### Computed formation energy and net spin moment per atom across crystals that contain cobalt

Here are formation energy and net spin moment per atom for 15 crystals that contain cobalt. Every value was calculated with PBE, using VASP.

| crystal | structure | formation energy (eV/atom) | net moment per atom (μB) |
|---|---|---|---|
| Fe3Co3P4 | Pmm2 | -0.45 | 0.4 |
| Fe4CoNi2 | R-3m | 0.02 | 2.0 |
| CoCu | Cm | 0.13 | 0.8 |
| Fe3Co2Ni | P2/m | -0.02 | 2.1 |
| Ca2Co2NiGe2 | Pmma | -0.37 | 0.0 |
| TiCoGe2 | P4/mmm | -0.25 | 0.0 |
| Co3Tc | Cu3Au type | 0.10 | 0.4 |
| Co2Ir | I4/mcm | 0.38 | 1.3 |
| Fe7Co4Mo6C5 | C2/m | -0.01 | 0.6 |
| Fe2CoAs3 | Pm | -0.25 | 0.0 |
| Co6Ni5Rh | P3m1 | 0.03 | 1.2 |
| Y2Co11Ni6 | R-3m | -0.15 | 1.0 |
| La8Co3Rh2 | Pm-3m | -0.19 | 0.0 |
| CoCuPt | P6_3/mmc | 0.10 | 0.7 |
| MnCoSO | Cm | -0.75 | 0.0 |

The highest formation energy in the table belongs to Co2Ir at 0.38 eV/atom, and the lowest to MnCoSO at -0.75 eV/atom. By and large, the net spin moment per atom is larger for crystals whose formation energy is higher. CoCu goes against this: its formation energy is higher than that of Fe3Co2Ni (0.13 eV/atom against -0.02 eV/atom), yet its net spin moment per atom is smaller, 0.8 μB against 2.1 μB. Co3Tc and Y2Co11Ni6 break the pattern as well. The formation energy of Co3Tc is higher, at 0.10 eV/atom compared with -0.15 eV/atom, but its net spin moment per atom (0.4 μB) is smaller than that of Y2Co11Ni6 (1.0 μB).

Calculations like these do not show whether all of these crystals can actually be made, and some exist only on paper.